PBE calculations in VASP 6.6.1 give the maximum shift of a host atom and density of states near the Fermi level of the 12 carbon vacancies listed here.

| crystal | crystal structure | defect | max. shift of a host atom (Å) | DOS within 0.4 eV of the Fermi level (states/eV per atom) |
|---|---|---|---|---|
| Si5GeC2 | Pmm2 | C vacancy (site 2 of 2), cell of 31 atoms | 0.80 | 0.17 |
| Si4GeC3 | Cm | C vacancy (site 3 of 3), cell of 31 atoms | 0.40 | 0.11 |
| Si3C | P-4m2 | C vacancy, cell of 31 atoms | 0.33 | 0.21 |
| Zr4MoC5 | R-3m | C vacancy (site 3 of 3), cell of 29 atoms | 0.30 | 0.24 |
| ZrTiC2 | P4/mmm | C vacancy (next to 4 Ti and 2 Zr), cell of 31 atoms | 0.15 | 0.26 |
| KAgMo2C2 | P-6m2 | C vacancy, cell of 23 atoms | 0.13 | 0.68 |
| Zr2HfCN2 | Immm | C vacancy, cell of 29 atoms | 0.09 | 0.29 |
| Hf2CN | R-3m | C vacancy, cell of 27 atoms | 0.09 | 0.25 |
| ZrC | rock salt | C vacancy, cell of 31 atoms | 0.08 | 0.23 |
| Hf2TiCN2 | P-3m1 | C vacancy, cell of 23 atoms | 0.05 | 0.36 |
| Ti3Nb3Al2C4 | P-3m1 | C vacancy (next to 6 Nb), cell of 47 atoms | 0.05 | 0.35 |
| W2MoC3 | P-6m2 | C vacancy (next to 3 Mo and 3 W), cell of 23 atoms | 0.03 | 0.32 |

Density of states near the Fermi level and maximum shift of a host atom tend to move in opposite directions, a higher density of states near the Fermi level mostly paired with a smaller maximum shift of a host atom. The C vacancy in ZrTiC2 and the C vacancy in ZrC run against this: the C vacancy in ZrTiC2 has the higher density of states near the Fermi level (0.26 states/eV per atom against 0.23 states/eV per atom), yet its maximum shift of a host atom is larger (0.15 Å against 0.08 Å). The mean maximum shift of a host atom is 0.51 Å among the 3 crystals that contain silicon and 0.11 Å among the rest. The maximum shift of a host atom is largest for the C vacancy in Si5GeC2 and smallest for the C vacancy in W2MoC3, at 0.80 Å and 0.03 Å.